## Crystals of space group Amm2 and their calculated formation energy, mean nearest-neighbour distance and density

What you see in the table are the formation energy, mean nearest-neighbour distance and density of 10 crystals of space group Amm2, calculated with PBEsol using Quantum ESPRESSO 7.5. Unlike the other columns, the mean atomic mass is fixed by the formula alone. These results say nothing about whether every crystal here can be made. Some are known only on paper.

| crystal | mean atomic mass (u) | formation energy (eV/atom) | mean nearest-neighbour distance (Å) | density (g/cm³) |
|---|---|---|---|---|
| HfGe3O8 | 43.70 | -2.0012 | 1.85 | 7.0 |
| BaTiO3 | 46.64 | -3.2284 | 2.07 | 6.1 |
| ZnCdSn4O10 | 50.79 | -1.5619 | 2.03 | 6.2 |
| ZrHf2Ti5N4 | 61.96 | -1.4303 | 2.10 | 7.8 |
| SiGe7 | 67.06 | 0.0057 | 2.43 | 5.0 |
| KHf2BiO6 | 70.11 | -2.7419 | 2.13 | 8.4 |
| Ni2Pd3PtSi3 | 79.55 | -0.7121 | 2.36 | 10.2 |
| TiTaGe2 | 93.52 | -0.3672 | 2.70 | 9.7 |
| TaW2CN2 | 98.11 | -0.5618 | 2.18 | 15.7 |
| ZnHg3TeSe2S | 123.09 | -0.2260 | 2.56 | 7.4 |

In general, a higher mean atomic mass comes with a larger mean nearest-neighbour distance in this table, with some exceptions. TaW2CN2 and SiGe7 go against the trend. TaW2CN2 has the higher mean atomic mass of the two (98.11 u versus 67.06 u), but its mean nearest-neighbour distance of 2.18 Å is smaller than the 2.43 Å we get for SiGe7. If you scan the mean nearest-neighbour distance column, the top value belongs to TiTaGe2 with 2.70 Å and the bottom value to HfGe3O8 with 1.85 Å.